The numbers in this table are calculated, not measured: maximum zone-centre phonon frequency without LO shift, minimum optical phonon frequency and mean nearest-neighbour distance for 8 crystals that contain phosphorus, from r2SCAN runs in the unnamed code.

```json
[
  {"crystal": "SiBPN4", "structure": "R3", "max. phonon at Γ, no LO shift (cm⁻¹)": 1392, "min. optical phonon at Γ (cm⁻¹)": 199.22, "mean nearest-neighbour distance (Å)": 1.4941},
  {"crystal": "Ge3P4", "structure": "P6_3/m", "max. phonon at Γ, no LO shift (cm⁻¹)": 412, "min. optical phonon at Γ (cm⁻¹)": -188.71, "mean nearest-neighbour distance (Å)": 2.3338},
  {"crystal": "Ga2InP3", "structure": "C222", "max. phonon at Γ, no LO shift (cm⁻¹)": 375, "min. optical phonon at Γ (cm⁻¹)": 77.87, "mean nearest-neighbour distance (Å)": 2.4009},
  {"crystal": "Al7Sb2As2P3", "structure": "R3m", "max. phonon at Γ, no LO shift (cm⁻¹)": 459, "min. optical phonon at Γ (cm⁻¹)": 39.57, "mean nearest-neighbour distance (Å)": 2.4451},
  {"crystal": "Al3In2As3P2", "structure": "R3m", "max. phonon at Γ, no LO shift (cm⁻¹)": 434, "min. optical phonon at Γ (cm⁻¹)": 42.24, "mean nearest-neighbour distance (Å)": 2.4623},
  {"crystal": "GaIn4AsP4", "structure": "R3m", "max. phonon at Γ, no LO shift (cm⁻¹)": 360, "min. optical phonon at Γ (cm⁻¹)": 37.17, "mean nearest-neighbour distance (Å)": 2.5073},
  {"crystal": "Mo6As5P", "structure": "P-62m", "max. phonon at Γ, no LO shift (cm⁻¹)": 362, "min. optical phonon at Γ (cm⁻¹)": 139.86, "mean nearest-neighbour distance (Å)": 2.5080},
  {"crystal": "Na4HgP2", "structure": "R-3m", "max. phonon at Γ, no LO shift (cm⁻¹)": 342, "min. optical phonon at Γ (cm⁻¹)": 54.66, "mean nearest-neighbour distance (Å)": 2.6885}
]
```

We see no clear connection between minimum optical phonon frequency and maximum zone-centre phonon frequency without LO shift for these crystals. SiBPN4 comes out with the highest minimum optical phonon frequency, 199.22 cm⁻¹. The lowest minimum optical phonon frequency belongs to Ge3P4, at −188.71 cm⁻¹. In the phonon table below, any negative frequency is an imaginary frequency. Where one shows up, the structure isn't stable as it is.